Crystals that contain manganese: volume per atom and density

The following table gives volume per atom and density for 12 crystals that contain manganese. The values were obtained from SevenNet-l3i5 calculations performed with SevenNet 0.13.0. The values of mean atomic mass derive from the composition, not from the calculations.

| crystal | mean atomic mass (u) | volume per atom (Å³) | density (g/cm³) |
|---|---|---|---|
| MnCd (CsCl type) | 83.67 | 17.745 | 7.8 |
| MnAl2O4 (spinel) | 24.70 | 10.223 | 4.0 |
| Rb2MnHgF6 (Fm-3m) | 54.05 | 17.718 | 5.1 |
| MnFe2Ni6Pt3 (Pmm2) | 92.00 | 12.408 | 12.3 |
| MnCu7Sb4 (Amm2) | 82.23 | 16.715 | 8.2 |
| MnCoNi6 (Pmm2) | 58.25 | 10.954 | 8.8 |
| MnCoS (P4/nmm) | 48.64 | 13.607 | 5.9 |
| Sc2MnSe4 (spinel) | 65.82 | 24.769 | 4.4 |
| Mn2NiO3 (P-3m1) | 36.09 | 10.753 | 5.6 |
| TiMn2B6 (R-3m) | 24.73 | 7.808 | 5.3 |
| Li2Mn3CuO8 (R-3m) | 26.45 | 10.370 | 4.2 |
| MnCO3 (R-3c) | 22.99 | 10.771 | 3.5 |

As a rule, though not without exception, the crystals with a higher mean atomic mass also show a higher density. The tendency does not hold for Sc2MnSe4 and MnCoS. Although Sc2MnSe4 has a higher mean atomic mass (65.82 u, against 48.64 u for MnCoS), its density of 4.4 g/cm³ is lower than the 5.9 g/cm³ of MnCoS.

Although the atoms of Sc2MnSe4 are heavier, it is the less dense of the two. This follows entirely from the volume per atom, which is 24.769 Å³ for Sc2MnSe4 against 13.607 Å³ for MnCoS. The comparison of MnCd with MnCoNi6 yields a further exception. Of the two, MnCd has the higher mean atomic mass, 83.67 u as opposed to 58.25 u. Its density, however, is lower: 7.8 g/cm³ for MnCd against 8.8 g/cm³ for MnCoNi6. In comparison with MnCoNi6, the crystal MnCd has heavier atoms yet a lower density. The reason is the volume per atom: 17.745 Å³ for MnCd and 10.954 Å³ for MnCoNi6. Of all entries, the density is highest for MnFe2Ni6Pt3, at 12.3 g/cm³, and lowest for MnCO3, at 3.5 g/cm³. Separating the table into the 3 crystals that contain nickel and the rest gives mean values of density of 8.9 g/cm³ and 5.4 g/cm³, respectively.